Computed formation energy and volume per atom for crystals that contain germanium

In VASP 6.6.1, with PBE, the formation energy and volume per atom were calculated for 12 crystals that contain germanium, and the table reports the results. Unlike the other columns, the mean atomic mass comes from the formula rather than from the calculations.

| crystal | structure | mean atomic mass (u) | formation energy (eV/atom) | volume per atom (Å³) |
|---|---|---|---|---|
| GeSnPb2Cl8 | P2/m | 74.11 | -0.99 | 27.7 |
| Si3Ge5Sn2 | P3m1 | 68.48 | 0.09 | 25.0 |
| TiGeO4 | P6_3mc | 30.75 | -2.33 | 23.1 |
| Si3Ge13 | P3m1 | 64.28 | 0.02 | 23.1 |
| ZrSi5Ge6 | P3m1 | 55.62 | 0.11 | 23.0 |
| Pr3Ni2Au6Ge3 | Pnnm | 138.56 | -0.54 | 20.0 |
| PrNi2Ge3 | I4/mmm | 79.36 | -0.56 | 17.5 |
| Pt3Ge2 | Cmcm | 146.10 | -0.42 | 16.7 |
| Ho2Y2Ni9Ge5 | R-3m | 77.73 | -0.56 | 15.3 |
| W5Si7Ge3 | Fmm2 | 88.91 | -0.19 | 14.2 |
| CrCo6Ge6 | P6/mmm | 64.72 | -0.15 | 13.0 |
| Ni3Si2Ge | Pmm2 | 50.81 | -0.35 | 12.3 |

Of all entries, ZrSi5Ge6 shows the highest formation energy and TiGeO4 the lowest, with 0.11 eV/atom and -2.33 eV/atom respectively. In this table, the mean atomic mass and the formation energy show no clear relation. The 5 crystals that contain silicon have a mean formation energy of -0.06 eV/atom, the others one of -0.79 eV/atom. Some of these crystals exist only on paper, and calculations like these do not tell whether all of them can be made.